For 6 crystals of space group P4/mmm, the table gives the maximum zone-centre phonon frequency without LO shift and net spin moment per atom. These are calculated values, obtained with PBEsol in GPAW.

```
crystal   max. phonon at Γ, no LO shift (cm⁻¹)  net moment per atom (μB)
Al3Co2Ir                                420.75                      0.04
TiAlCo2                                 402.22                      0.17
Al2CoCu                                 362.71                      0.08
Mn2FeNi                                 300.93                      1.82
Fe2NiRu                                 251.39                      1.28
MnCd2                                   229.65                      1.13
```

The net spin moment per atom and the maximum zone-centre phonon frequency without LO shift tend to move in opposite directions, so a larger net spin moment per atom usually comes with a lower maximum zone-centre phonon frequency without LO shift. One exception is Mn2FeNi, with a net spin moment per atom of 1.82 μB and a maximum zone-centre phonon frequency without LO shift of 300.93 cm⁻¹, compared with MnCd2, with a net spin moment per atom of 1.13 μB and a maximum zone-centre phonon frequency without LO shift of 229.65 cm⁻¹. Its net spin moment per atom is larger, but its maximum zone-centre phonon frequency without LO shift is higher. Averaged over the 3 crystals that contain aluminium, the net spin moment per atom is 0.10 μB. For the rest of the table it is 1.41 μB. Of all the crystals listed, Mn2FeNi has the largest net spin moment per atom (1.82 μB) and Al3Co2Ir the smallest (0.04 μB).